# Crystals that contain zirconium: Young's modulus and formation energy

The Young's modulus and formation energy in this table were calculated for 11 crystals that contain zirconium with r2SCAN+D3(BJ). The calculations were run in the unnamed code. These results do not establish that every crystal listed can be made. Some of them are known only from calculations.

| crystal | structure | Young's modulus (GPa) | formation energy (eV/atom) |
|---|---|---|---|
| Lu2Zr2O7 | Fd-3m | 249.1 | −3.748 |
| ZrSe2 | P2_1/c | 88.3 | −1.491 |
| ZrGeO4 | Cmmm | 299.4 | −2.695 |
| ZrHf2Te2S4 | C2/m | 48.4 | −1.579 |
| Sc2Zr2O7 | Fd-3m | 226.8 | −3.582 |
| ZrSe2 | CdI2 type | 58.5 | −1.578 |
| ZrHfTiGeO8 | P2 | 150.9 | −3.107 |
| ZrSe2 | Pca2_1 | 97.0 | −1.453 |
| ZrSe2 | I4_1/amd | 82.7 | −1.429 |
| ZrTeSe | P-3m1 | 50.7 | −1.311 |
| SrZrTeO2 | P4/mmm | 130.0 | −2.446 |

Among these crystals, ZrGeO4 has the highest Young's modulus, at 299.4 GPa, and ZrHf2Te2S4 the lowest, at 48.4 GPa. Where the Young's modulus is higher, the formation energy is mostly lower. ZrSe2 (Pca2_1) goes against this trend. Its Young's modulus is higher than that of ZrHf2Te2S4, 97.0 GPa against 48.4 GPa. Yet its formation energy is higher, −1.453 eV/atom against −1.579 eV/atom. For the 5 crystals in the table that contain oxygen, the mean Young's modulus comes to 211.2 GPa. The remaining crystals have a mean of 70.9 GPa.